Below you will find 11 crystals of three elements. Their elastic constant C44, minimum optical phonon frequency, longitudinal speed of sound and formation energy were calculated with PBE, and CP2K was the program used.

| crystal | structure | C44 (GPa) | min. optical phonon at Γ (cm⁻¹) | longitudinal speed of sound (km/s) | formation energy (eV/atom) |
|---|---|---|---|---|---|
| ZrTaGe2 | R-3m | 102.9 | 122.24 | 4.812 | −0.3508 |
| ZrZn2Al | P4/mmm | 75.2 | 70.31 | 5.552 | −0.4035 |
| Al4P3N | P-43m | 73.9 | 158.45 | 8.332 | −0.6728 |
| CoRuSi2 | P4/mmm | 62.9 | 124.06 | 6.589 | −0.4182 |
| GaInN2 | P3m1 | 58.7 | 107.99 | 6.041 | −0.1313 |
| SrHfS3 | cubic perovskite | 32.0 | −61.25 | 5.219 | −1.7734 |
| Ge4Se3S | P4/mmm | 29.7 | −127.04 | 4.772 | −0.2419 |
| AlTlSb2 | P-4m2 | 25.0 | 35.42 | 3.347 | −0.0036 |
| SiGeO4 | I-4 | 23.9 | 146.46 | 4.570 | −2.0856 |
| CrAgS2 | R3m | 18.5 | 30.69 | 4.802 | −0.5854 |
| ScAuTe2 | R3m | 1.8 | 22.78 | 1.678 | −0.6292 |

As a general pattern, the elastic constant C44 tends to be higher where the longitudinal speed of sound is higher. Some crystals may not follow it. Not every pair follows it. Compare CoRuSi2 and ZrTaGe2: the longitudinal speed of sound of CoRuSi2 is 6.589 km/s, that of ZrTaGe2 is 4.812 km/s, but for the elastic constant C44 we find 62.9 GPa for CoRuSi2 and 102.9 GPa for ZrTaGe2, so the elastic constant C44 of CoRuSi2 is lower. For a further exception, take CrAgS2 and AlTlSb2. You would expect CrAgS2, with the higher longitudinal speed of sound of 4.802 km/s against 3.347 km/s, to follow the trend. Its elastic constant C44, however, is lower: 18.5 GPa for CrAgS2 compared with 25.0 GPa for AlTlSb2. The highest longitudinal speed of sound belongs to Al4P3N, at 8.332 km/s. At the other end sits ScAuTe2, whose longitudinal speed of sound of 1.678 km/s is the lowest in the table. Even with almost the same longitudinal speed of sound, 4.812 km/s for ZrTaGe2 and 4.802 km/s for CrAgS2, these two crystals differ clearly in elastic constant C44, at 102.9 GPa and 18.5 GPa. Whenever a phonon frequency in the table is negative, read it as an imaginary frequency. This means that the structure, as given, is not stable.